Table of density and lattice parameter a: crystals of space group P2_1/c

For 6 crystals of space group P2_1/c, the density and lattice parameter a below were computed with optB88-vdW using SIESTA.

```
crystal  density (g/cm³)  a (Å)
PdPtGe2            10.81  7.372
HfO2                9.95  5.139
AuTeI               7.43  7.198
InTeI               5.52  7.596
SbTeI               5.38  7.482
NaSb                4.00  6.755
```

In this table, density and lattice parameter a show no clear relation. Averaged over the 3 crystals that contain tellurium, the lattice parameter a is 7.425 Å, against 6.422 Å for the remainder. At the extremes of lattice parameter a stand InTeI with 7.596 Å and HfO2 with 5.139 Å.